## A comparison of mean nearest-neighbour distance, minimum direct gap and electron affinity across films with (11-20) faces that contain arsenic

The table below lists the mean nearest-neighbour distance, minimum direct gap and electron affinity of 10 films with (11-20) faces that contain arsenic, as calculated with PBEsol in VASP.

| crystal | crystal structure | film | mean nearest-neighbour distance (Å) | minimum direct gap (eV) | electron affinity (eV) |
|---|---|---|---|---|---|
| Al3SbAs2(11-20) | P3m1 | 10.3 Å | 2.48 | 0.731 | 4.6 |
| InAs(11-20) | wurtzite | 10.7 Å | 2.62 | 0.831 | 4.2 |
| In3SbAsP(11-20) | P3m1 | 8.7 Å | 2.61 | 0.882 | 4.0 |
| In2AsP(11-20) | R3m | 8.5 Å | 2.55 | 1.049 | 4.0 |
| Al2Ga4SbAsP4(11-20) | – | 8 Å, As at the surface | 2.38 | 1.192 | 4.3 |
| LuZnCuAs2(11-20) | P3m1 | 4.0 Å | 2.48 | 1.251 | 3.5 |
| GaIn4Sb3As2(11-20) | R3m | 4.4 Å | 2.64 | 1.416 | 3.8 |
| Ga4InSbAs4(11-20) | R3m | 4.1 Å | 2.45 | 1.578 | 3.7 |
| GaInAsN(11-20) | P3m1 | 3.7 Å | 2.03 | 1.835 | 3.6 |
| Al2GaAs2P(11-20) | P3m1 | 4.0 Å | 2.35 | 1.958 | 3.8 |

The table shows a broad inverse tendency: where the electron affinity is larger, the minimum direct gap is usually smaller. Al2GaAs2P(11-20) departs from this tendency. Its electron affinity is larger than that of LuZnCuAs2(11-20) (3.8 eV against 3.5 eV), yet its minimum direct gap is larger (1.958 eV against 1.251 eV).